# Calculated net spin moment per atom and volume per atom of crystals of space group P-3m1

The table lists the net spin moment per atom and volume per atom of 9 crystals of space group P-3m1, calculated with PBEsol in the unnamed plane-wave code.

```
crystal,net moment per atom (μB),volume per atom (Å³)
Co5Pd,1.402,11.218
CrMo3N4,0.000,9.370
Co3Ni2Ir,1.089,11.301
LaYFe2O6,0.812,13.009
FeCoSi,0.916,10.546
Fe5Pd,2.224,12.160
ZnFeSb2,0.252,18.926
CdCu2SnO4,0.075,14.386
Sr2MnSnO6,0.300,13.864
```

The extremes of volume per atom are ZnFeSb2 with 18.926 Å³ and CrMo3N4 with 9.370 Å³. The net spin moment per atom and the volume per atom appear unrelated for these crystals. Averaged over the 3 crystals that contain cobalt, the volume per atom is 11.022 Å³, against 13.619 Å³ for the rest.